Listed here are 14 films with (11-20) faces together with their electron affinity, minimum direct gap and ionisation energy, each obtained from a PBE calculation in GPAW. Atomic positions and cells were taken from a prior relaxation with LDA.

| crystal | crystal structure | film | electron affinity (eV) | minimum direct gap (eV) | ionisation energy (eV) |
|---|---|---|---|---|---|
| BN(11-20) | wurtzite | 6.4 Å | 2.692 | 4.0 | 6.292 |
| LiZnSb(11-20) | P6_3mc | 4.3 Å | 3.197 | 1.0 | 4.164 |
| In3AsP2(11-20) | P3m1 | 4.2 Å | 3.424 | 2.0 | 5.158 |
| AlInAsP(11-20) | R3m | 4.0 Å | 3.480 | 2.1 | 5.416 |
| Ga2SbAs(11-20) | – | 8 Å, As at the surface | 3.798 | 1.3 | 5.032 |
| Mg2ZnCdO4(11-20) | P3m1 | 8.2 Å | 3.925 | 1.6 | 5.572 |
| InCuPI(11-20) | R3m | 14.5 Å | 3.938 | 0.9 | 4.865 |
| LiBSe2(11-20) | P3m1 | 5.3 Å | 3.978 | 1.2 | 5.034 |
| AlGa2Sb3(11-20) | P3m1 | 8.6 Å | 4.002 | 1.1 | 4.626 |
| InCuO2(11-20) | P6_3/mmc | 4.9 Å | 4.088 | 0.3 | 4.362 |
| Ga3AsP2(11-20) | P3m1 | 7.7 Å | 4.105 | 1.5 | 5.209 |
| GaBSbAs(11-20) | R3m | 7.6 Å | 4.112 | 1.0 | 4.729 |
| CdHgSeS(11-20) | P3m1 | 8.4 Å | 4.328 | 1.4 | 5.671 |
| Ga3SbP2(11-20) | P3m1 | 6.0 Å | 4.861 | 0.3 | 5.096 |

The ionisation energy ranges from 4.164 eV for LiZnSb(11-20) to 6.292 eV for BN(11-20). There is a broad tendency for the ionisation energy to follow the minimum direct gap, so that a larger minimum direct gap mostly comes with a higher ionisation energy.

Compare AlGa2Sb3(11-20) with Ga3SbP2(11-20). The former has the larger minimum direct gap, 1.1 eV against 0.3 eV, but its ionisation energy is lower, 4.626 eV against 5.096 eV. Another departure from the trend appears with In3AsP2(11-20) and CdHgSeS(11-20). Although the minimum direct gap of In3AsP2(11-20) is larger (2.0 eV compared with 1.4 eV for CdHgSeS(11-20)), its ionisation energy (5.158 eV) is lower than that of CdHgSeS(11-20) (5.671 eV).